Crystals of space group P4/mmm: mean nearest-neighbour distance and formation energy

We calculated mean nearest-neighbour distance and formation energy for 10 crystals of space group P4/mmm with r2SCAN, using VASP 6.6.1, and put the results in the table below. Just to be clear, the mean atomic mass comes from the formula, not from the calculations.

| crystal | mean atomic mass (u) | mean nearest-neighbour distance (Å) | formation energy (eV/atom) |
|---|---|---|---|
| Sr2HfNbO6 | 54.26 | 2.197 | -3.408 |
| In3Au | 135.36 | 3.048 | -0.077 |
| NaMg4As2P | 37.63 | 2.734 | -0.698 |
| Na4SeS | 33.83 | 2.851 | -1.276 |
| MgPbS2 | 73.91 | 2.834 | -0.985 |
| TiTaPb2O6 | 73.92 | 2.143 | -2.453 |
| Na6BiAs | 52.73 | 3.147 | -0.491 |
| TiAlBi2O6 | 58.88 | 2.056 | -2.180 |
| La2CuAu | 134.58 | 3.195 | -0.490 |
| ScAlSb2 | 78.86 | 2.888 | -0.460 |

The largest mean nearest-neighbour distance in the table belongs to La2CuAu, at 3.195 Å, and the smallest to TiAlBi2O6, at 2.056 Å. There's a general trend here: the larger the mean nearest-neighbour distance, the higher the formation energy, more or less.

Sr2HfNbO6 and TiAlBi2O6 don't follow the trend. The mean nearest-neighbour distance of Sr2HfNbO6 is 2.197 Å, that of TiAlBi2O6 2.056 Å, yet Sr2HfNbO6 has the lower formation energy: -3.408 eV/atom against -2.180 eV/atom. There's a further exception with NaMg4As2P and Na4SeS. The mean nearest-neighbour distance of Na4SeS (2.851 Å) is larger than that of NaMg4As2P (2.734 Å), and yet the formation energy of Na4SeS, -1.276 eV/atom, is lower than that of NaMg4As2P, -0.698 eV/atom.